# Calculated product of resistivity and mean free path, volume per atom and density of crystals of three elements

For 8 crystals of three elements we calculated the product of resistivity and mean free path, volume per atom and density with PBE in VASP 6.6.1, and the results are in the table below.

```
crystal,structure,resistivity × mean free path (×10⁻¹⁶ Ω m²),volume per atom (Å³),density (g/cm³)
Ag2AuSn,P3m1,9.59,20.12,10.967
CuAgSn2,P-3m1,10.29,21.64,7.843
NiPdSi,P3m1,10.66,13.45,7.954
ScRh3B,Pm-3m,12.03,13.98,8.660
KNi2Se2,I4/mmm,13.77,20.57,5.076
ScInAg2,Heusler,14.90,19.67,7.924
ZrIn2N3,Immm,17.66,13.53,7.425
YSc2Sb3,Immm,45.42,27.02,5.574
```

On the whole, the density and the product of resistivity and mean free path move in opposite directions: a higher density tends to come with a smaller product of resistivity and mean free path. ScRh3B and CuAgSn2 go the other way. Although the density of ScRh3B (8.660 g/cm³) is higher than that of CuAgSn2 (7.843 g/cm³), the product of resistivity and mean free path of ScRh3B (12.03 ×10⁻¹⁶ Ω m²) is larger than that of CuAgSn2 (10.29 ×10⁻¹⁶ Ω m²). ZrIn2N3 and KNi2Se2 are a further case. With a density of 7.425 g/cm³ against 5.076 g/cm³, ZrIn2N3 has the higher density, and still its product of resistivity and mean free path is larger: 17.66 ×10⁻¹⁶ Ω m² for ZrIn2N3, 13.77 ×10⁻¹⁶ Ω m² for KNi2Se2. The mean product of resistivity and mean free path is 24.12 ×10⁻¹⁶ Ω m² for the 3 crystals that contain scandium and 12.39 ×10⁻¹⁶ Ω m² for all other crystals in the table. Of all crystals in the table, YSc2Sb3 has the largest product of resistivity and mean free path (45.42 ×10⁻¹⁶ Ω m²) and Ag2AuSn the smallest product of resistivity and mean free path (9.59 ×10⁻¹⁶ Ω m²).